Computed electron mean free path at 300 K, elastic constant C44, basal-plane phonon-limited resistivity at 300 K and basal-plane Drude plasma energy across crystals that contain gold

Listed below are the electron mean free path at 300 K, elastic constant C44, basal-plane phonon-limited resistivity at 300 K and basal-plane Drude plasma energy of 7 crystals that contain gold. The numbers come from calculations with PBEsol as the method and the unnamed code as the code.

| crystal | electron mean free path at 300 K (nm) | C44 (GPa) | basal-plane phonon-limited resistivity at 300 K (μΩ cm) | basal-plane Drude plasma energy (eV) |
|---|---|---|---|---|
| CuAuPdSn2 (P3m1) | 5.77 | 19.4 | 19.89 | 6.50 |
| ZrAu2 (I4/mmm) | 6.59 | 68.7 | 52.42 | 2.60 |
| AgAuPd2Sn2 (P-3m1) | 6.45 | 15.9 | 19.39 | 6.57 |
| InAu2SnSb (P3m1) | 4.64 | 11.5 | 24.14 | 7.40 |
| InAuPd2Sn (P3m1) | 7.29 | 27.6 | 13.85 | 6.67 |
| AuPt (R-3m) | 26.20 | 32.9 | 4.38 | 7.21 |
| ScAu2 (I4/mmm) | 17.27 | 64.1 | 9.10 | 4.78 |

Of all crystals in the table, ZrAu2 has the highest elastic constant C44, at 68.7 GPa, and InAu2SnSb the lowest, at 11.5 GPa. The electron mean free path at 300 K and the elastic constant C44 move mostly in the same direction: a longer electron mean free path at 300 K usually goes with a higher elastic constant C44. AuPt and ZrAu2 go against this tendency: AuPt has the longer electron mean free path at 300 K (26.20 nm against 6.59 nm), yet its elastic constant C44 is lower, 32.9 GPa against 68.7 GPa. A mean elastic constant C44 of 18.6 GPa is found for the 4 crystals that contain tin, compared with 55.2 GPa for all others.